### Change in volume per atom, distance to the site's neighbours and maximum gap near the Fermi level for a set of point defects in crystals that contain silicon

Listed below are 13 point defects in crystals that contain silicon with their change in volume per atom, distance to the site's neighbours and maximum gap near the Fermi level. These are calculated values, obtained with PBE in GPAW.

| crystal | crystal structure | defect | change in volume (%) | mean distance to neighbours (Å) | max. gap near the Fermi level (eV) |
|---|---|---|---|---|---|
| Si4Ge | Cm | 16.7% Ga | 0.198 | 2.43 | 0.550 |
| Si | diamond | P-doped, cell of 32 atoms | −0.849 | 2.35 | 0.595 |
| Si5Ge | C2/m | As-doped, cell of 24 atoms | −0.319 | 2.47 | 0.355 |
| SiC7 | P-42m | B-doped, −1% biaxial strain in the (001) plane, cell of 32 atoms | −1.903 | 1.60 | 2.667 |
| Si5GeC4 | I-4 | Sn-doped, cell of 40 atoms | 2.275 | 2.18 | 0.925 |
| Si7Ge3 | Imm2 | 7.14% Ga | 1.083 | 2.43 | 0.333 |
| Si9Ge | R3m | P-doped, cell of 30 atoms | −0.823 | 2.36 | 0.458 |
| Si3Ge7 | R3m | B-doped, cell of 30 atoms | −2.828 | 2.14 | 0.384 |
| Si3N4 | I-43d | 6.25% C | 1.197 | 1.83 | 2.390 |
| Si4GeC5 | P3m1 | Sb-doped, cell of 40 atoms | 1.468 | 2.07 | 1.734 |
| SiO2 | rutile | 6.25% F | 4.677 | 1.99 | 3.876 |
| SiSnC2 | I-42d | Pb-doped, cell of 32 atoms | 0.800 | 2.26 | 1.335 |
| TiPtSi | I-4m2 | 25% Ta, −0.8% biaxial strain in the (001) plane | 1.118 | 2.57 | 0.912 |

Crystals with a larger distance to the site's neighbours tend, on the whole, to have a smaller maximum gap near the Fermi level. For TiPtSi with 25% Ta and B-doped Si3Ge7 the tendency is reversed. The distance to the site's neighbours is 2.57 Å for TiPtSi with 25% Ta and 2.14 Å for B-doped Si3Ge7, while the maximum gap near the Fermi level is 0.912 eV and 0.384 eV, so that the maximum gap near the Fermi level of TiPtSi with 25% Ta is larger despite its larger distance to the site's neighbours. At 3.876 eV, the maximum gap near the Fermi level of SiO2 with 6.25% F is the largest in the table. That of Si7Ge3 with 7.14% Ga, at 0.333 eV, is the smallest. Taking separately the 7 crystals that contain germanium, I find a mean maximum gap near the Fermi level of 0.677 eV, compared with 1.962 eV for the other crystals.